## Crystals that contain lithium: band gap, volume per atom and density

This table holds calculated values of the band gap, volume per atom and density for 14 crystals that contain lithium, obtained with PBE+D4 in VASP 6.6.1. The mean atomic mass is given by the formula and is not a calculated result. As is usual for PBE+D4, the calculated band gaps fall short of measured ones.

\begin{tabular}{lrrrrr}
\hline
crystal & structure & band gap (eV) & volume per atom (Å³) & mean atomic mass (u) & density (g/cm³) \\
\hline
LiAgBrCl & P3m1 & 2.118 & 26.244 & 57.54 & 3.641 \\
Li3N & P6\_3/mmc & 1.276 & 8.468 & 8.71 & 1.707 \\
LiHgB2C2 & P-3m1 & 0.000 & 10.342 & 42.20 & 6.775 \\
CsLi2Sb & Heusler & 0.711 & 27.545 & 67.14 & 4.047 \\
LiHO & P4/nmm & 4.212 & 8.814 & 7.98 & 1.504 \\
Li2AgSb & Heusler & 0.000 & 16.958 & 60.88 & 5.961 \\
LiAlO2 & R-3m & 6.428 & 8.041 & 16.48 & 3.403 \\
LiZn & Fd-3m & 0.000 & 14.145 & 36.16 & 4.245 \\
LiMg7 & P-6m2 & 0.000 & 22.054 & 22.13 & 1.667 \\
RbLi2Sb & Heusler & 1.161 & 24.867 & 55.28 & 3.691 \\
Li6Br3N & Fm-3m & 2.283 & 17.640 & 29.54 & 2.780 \\
LiAl & Fd-3m & 0.000 & 15.534 & 16.96 & 1.813 \\
Li2ZnAl & Pmma & 0.000 & 14.625 & 26.56 & 3.016 \\
Li2MgO2 & P-3m1 & 4.998 & 8.550 & 14.04 & 2.726 \\
\hline
\end{tabular}

- The volume per atom and the mean atomic mass largely go together: a larger volume per atom usually comes with a higher mean atomic mass.
- An exception is LiMg7: its volume per atom of 22.054 Å³ is larger than that of LiHgB2C2 (10.342 Å³), while its mean atomic mass of 22.13 u is lower than that of LiHgB2C2 (42.20 u).
- CsLi2Sb has the largest volume per atom in the table, 27.545 Å³, and LiAlO2 has the smallest, 8.041 Å³.
- The mean volume per atom is 8.468 Å³ among the 3 crystals that contain oxygen and 18.038 Å³ among the others.